# Table of minimum direct gaps for crystals of space group Pm that contain tellurium

The following table gives calculated minimum direct gaps for 6 crystals of space group Pm that contain tellurium. The calculations used PBE0@PBE as implemented in GPAW 26.7.0. The crystal structures were relaxed beforehand with r2SCAN. The mean atomic mass is determined by the formula and is independent of the calculations.

| crystal | mean atomic mass (u) | minimum direct gap (eV) |
|---|---|---|
| Mg4TeS3 | 40.1 | 3.7 |
| Ge2Sn6Te2Se5S | 96.2 | 2.0 |
| MgZnCd2Te4 | 103.1 | 2.5 |
| Zn7HgTe8 | 104.9 | 2.4 |
| Sn6Pb2Te2Se5S | 113.0 | 1.9 |
| Bi5Sb3Te12 | 147.1 | 1.7 |

The minimum direct gap is largest for Mg4TeS3, with 3.7 eV, and smallest for Bi5Sb3Te12, with 1.7 eV. Where the minimum direct gap is larger, the mean atomic mass is usually lower. One departure from the trend concerns MgZnCd2Te4 and Ge2Sn6Te2Se5S. The minimum direct gap is 2.5 eV for MgZnCd2Te4 and 2.0 eV for Ge2Sn6Te2Se5S, while the mean atomic mass is 103.1 u and 96.2 u respectively, so the mean atomic mass of MgZnCd2Te4 is higher.